For 10 films with (110) faces, the maximum atomic spin moment and density of states near the Fermi level shown below come from calculations with PBE, run in VASP.

```
crystal,crystal structure,film,max. spin moment of an atom (μB),DOS within 0.2 eV of the Fermi level (states/eV per atom)
Ni5Pd2(110),–,"9 Å, Pd at the surface",0.8,1.630
Ni3CuPt2(110),–,"12 Å, Cu at the surface",0.7,1.460
ZrCrRu2(110),P4/mmm,8.9 Å,2.4,1.260
MnCo2Ni(110),Pmm2,6.1 Å,3.6,1.253
Fe4Co(110),I4/m,4.5 Å,2.9,1.183
Fe(110),bcc,22.0 Å,2.6,1.040
Fe2PdPt(110),P4/mmm,7.7 Å,3.1,0.995
Fe3Si(110),Fm-3m,9.9 Å,2.6,0.906
TiFeCo2(110),–,"8 Å, Ti at the surface",2.7,0.706
HfGa2Co3(110),–,"12 Å, Hf at the surface",0.1,0.636
```

As for density of states near the Fermi level and maximum atomic spin moment, the table gives no sign that one tracks the other. MnCo2Ni(110) tops the list for maximum atomic spin moment with 3.6 μB, while HfGa2Co3(110) comes last with 0.1 μB.